### Calculated Poisson's ratio, elastic constant C44 and longitudinal speed of sound of crystals that contain gold

All entries in the table below, the Poisson's ratio, elastic constant C44 and longitudinal speed of sound of 12 crystals that contain gold, are results of calculations with MACE-MPA-0 performed in MACE 0.3.16.

```
crystal       structure  Poisson's ratio  C44 (GPa)  longitudinal speed of sound (km/s)
BaAuBi         P6_3/mmc             0.27       19.7                               2.619
Cs2AuAsI6        P4/mmm             0.28        5.0                               2.324
CsAu3Se2          P-3m1             0.31        4.9                               1.253
Zr2AuRhSn2          R3m             0.32       44.8                               4.505
In4CoAu            R-3m             0.32       27.4                               3.470
Fe3Au        Cu3Au type             0.34       90.9                               4.670
NiAuBi2           P-3m1             0.34       34.5                               3.029
Ba3Au2O6         I4/mmm             0.35       22.7                               3.863
AgAu             P4/mmm             0.38       37.5                               3.132
InCu3Au3Sn5        P3m1             0.38       22.1                               3.116
In2Ni3Au           I4mm             0.41        9.8                               3.428
AuPd3SnBi          P3m1             0.45        8.9                               2.950
```

The elastic constant C44 spans a range from 4.9 GPa for CsAu3Se2 to 90.9 GPa for Fe3Au. Crystals with a higher longitudinal speed of sound mostly show a higher elastic constant C44 too, even if a few do not follow this pattern.

Compare Ba3Au2O6 with AgAu. Although Ba3Au2O6 has the higher longitudinal speed of sound (3.863 km/s versus 3.132 km/s), its elastic constant C44 of 22.7 GPa is lower than that of AgAu, which is 37.5 GPa. A further exception involves In2Ni3Au and NiAuBi2: In2Ni3Au has the higher longitudinal speed of sound (3.428 km/s against 3.029 km/s), yet its elastic constant C44 is lower than that of NiAuBi2 (9.8 GPa against 34.5 GPa).